Calculated elastic constant C11 and bulk modulus of crystals that contain aluminium

The table lists the elastic constant C11 and bulk modulus of 14 crystals that contain aluminium. All values were calculated with MACE-MPA-0 in MACE.

| crystal | structure | C11 (GPa) | bulk modulus (GPa) |
|---|---|---|---|
| Mn3Al5Ag2 | P4/mmm | 201 | 111.9 |
| ScAlN2 | P3m1 | 267 | 161.9 |
| AlFe3 | Cu3Au type | 173 | 166.4 |
| Al3Rh | Cu3Au type | 198 | 146.9 |
| Sc4AlGaAs6 | P3m1 | 79 | 60.4 |
| Al5Sb2As3 | R3m | 107 | 64.3 |
| TaAl12 | Im-3 | 138 | 88.8 |
| AlGaMo4C2 | P-6m2 | 293 | 182.0 |
| MnAl2B6 | R-3m | 472 | 249.0 |
| Al4As3PO16 | I-4 | 42 | 22.8 |
| AlGa3Cu4O8 | P-3m1 | 215 | 142.6 |
| AlIn2Sb3 | I-4m2 | 76 | 43.6 |
| Nb6AlPt | Pm-3 | 307 | 174.7 |
| Zn2AlGa3O8 | R-3m | 293 | 169.7 |

Crystals with a higher elastic constant C11 tend to have a higher bulk modulus. AlGa3Cu4O8 runs against this tendency when compared with AlFe3. Its elastic constant C11 is higher, with 215 GPa as opposed to 173 GPa. Its bulk modulus, however, is lower, with 142.6 GPa as opposed to 166.4 GPa.